### The elastic constant C13 and elastic constant C11 of crystals of space group P-6m2

We calculated the elastic constant C13 and elastic constant C11 of 10 crystals of space group P-6m2 with PET-OMAD-S in UPET. The table reports the results.

```
crystal,C13 (GPa),C11 (GPa)
Na2LiCuSe2,16.6,98
Ba2Ag2TeC,22.4,39
AuBiS2,49.2,44
ScTi6V,65.7,170
MgTiAl2N4,70.9,324
Ta2NbP3,159.2,258
CuIr3,184.8,584
NiIr3,210.4,614
W3Mo5N8,242.1,545
TaW4CN4,250.7,566
```

Crystals with a higher elastic constant C13 tend to have a higher elastic constant C11 as well. W3Mo5N8 and CuIr3 form an exception. The elastic constant C13 of W3Mo5N8 (242.1 GPa) is higher than that of CuIr3 (184.8 GPa). Even so, the elastic constant C11 of W3Mo5N8 (545 GPa) is lower than that of CuIr3 (584 GPa). Of all crystals in the table, TaW4CN4 has the highest elastic constant C13, at 250.7 GPa. The lowest elastic constant C13 belongs to Na2LiCuSe2, at 16.6 GPa. For the 3 crystals that contain nitrogen, the mean elastic constant C13 is 187.9 GPa. It is 101.2 GPa for all other crystals. The calculations leave open whether each of these crystals can be made. Some exist only as proposals on paper.